**Table of densities of states near the Fermi level for crystals that contain zinc**

I used Elk 10.4.9 with PBE to calculate the densities of states near the Fermi level of 11 crystals that contain zinc. The table collects the results. Unlike the other columns, the mean atomic mass comes from the formula, not from the calculations.

| crystal | structure | mean atomic mass (u) | DOS within 0.2 eV of the Fermi level (states/eV per atom) |
|---|---|---|---|
| La2ZnPd | P4/mmm | 112.4 | 0.995 |
| Zn2CdNi | P4/mmm | 75.5 | 0.385 |
| ZnAu | CsCl type | 131.2 | 0.241 |
| ZnGa2Ir2 | I4/mmm | 117.9 | 0.501 |
| ZnSnO2 | P-4m2 | 54.0 | 0.054 |
| ZnAg | R-3m | 86.6 | 0.293 |
| LiMg2Zn | Heusler | 30.2 | 0.258 |
| LiZn2Ru | Heusler | 59.7 | 0.437 |
| ZnAg | P4/mmm | 86.6 | 0.251 |
| Zn3Mo | Cu3Au type | 73.0 | 0.258 |
| MgZn2Ni | P4/mmm | 53.4 | 0.406 |

Sorting the crystals by mean atomic mass does not bring their density of states near the Fermi level into any recognisable order. The density of states near the Fermi level of La2ZnPd, 0.995 states/eV per atom, is the highest in the table, and that of ZnSnO2, 0.054 states/eV per atom, is the lowest.